Calculations with r2SCAN in VASP give the gap between filled and empty levels and defect formation energy of the 10 tin vacancies in crystals that contain oxygen shown in the table.

| crystal | crystal structure | defect | gap between filled and empty levels (eV) | defect formation energy (eV) |
|---|---|---|---|---|
| Cd3Cu2Sn3O8 | C2 | Sn vacancy (site 1 of 2), cell of 31 atoms | 0.515 | 0.9 |
| HfSn3O8 | C222 | Sn vacancy (site 1 of 2), cell of 35 atoms | 0.267 | 12.9 |
| Os3Sn15O14 | Cm | Sn vacancy (site 5 of 11), cell of 31 atoms | 0.191 | 5.0 |
| GeSn3O8 | Immm | Sn vacancy (site 2 of 2), cell of 23 atoms | 0.072 | 12.1 |
| Cd2SnO4 | spinel | Sn vacancy, cell of 27 atoms | 0.043 | 10.3 |
| Cd2GeSnO6 | R3 | Sn vacancy, cell of 39 atoms | 0.000 | 10.4 |
| Si3Sn9O16 | C222 | Sn vacancy (site 2 of 3), cell of 27 atoms | 0.000 | 3.2 |
| Zn2SnO4 | spinel | Sn vacancy, cell of 27 atoms | 0.000 | 9.3 |
| ZnSnO3 | R32 | Sn vacancy, cell of 39 atoms | 0.000 | 10.6 |
| Ba3Sn2PbO9 | P-3m1 | Sn vacancy, cell of 29 atoms | 0.000 | 12.3 |

Here defect formation energy gives no clear indication of gap between filled and empty levels.

Each defect is neutral, and its energy assumes that atoms are exchanged with the pure elements.